**Summary of lattice parameter a and elastic constant C33 for crystals of space group P4mm that contain selenium**

The following table contains calculated values of the lattice parameter a and elastic constant C33 for 12 crystals of space group P4mm that contain selenium. The calculations were performed in VASP 6.6.1 with PBEsol.

| crystal | a (Å) | C33 (GPa) |
|---|---|---|
| WSeO6 | 5.079 | 67.8 |
| K2Ag2TeSe | 4.587 | 42.3 |
| Na2Ag2TeSe | 4.348 | 57.4 |
| Cu2Ag2TeSe | 4.186 | 123.2 |
| Na2Zn2SiSe | 4.160 | 64.2 |
| Li2Ag2TeSe | 4.152 | 64.5 |
| NaLiAg2Se2 | 4.113 | 62.1 |
| Li2Cu2TeSe | 3.990 | 72.3 |
| Sr2Cu2SeSF2 | 3.960 | 94.7 |
| NaLiCu2Se2 | 3.914 | 34.0 |
| Na2Zn2SeC | 3.840 | 34.5 |
| TiPbSeO2 | 3.817 | 104.0 |

At 123.2 GPa, the elastic constant C33 of Cu2Ag2TeSe is the highest in this set. That of NaLiCu2Se2, at 34.0 GPa, is the lowest. The elastic constant C33 and the lattice parameter a of these crystals do not appear to be related in any clear way. Averaged over the 5 crystals that contain sodium, the elastic constant C33 is 50.4 GPa. For the others, the average is 81.3 GPa. Whether all of these crystals can be made is not shown by calculations of this kind. Several may exist only on paper.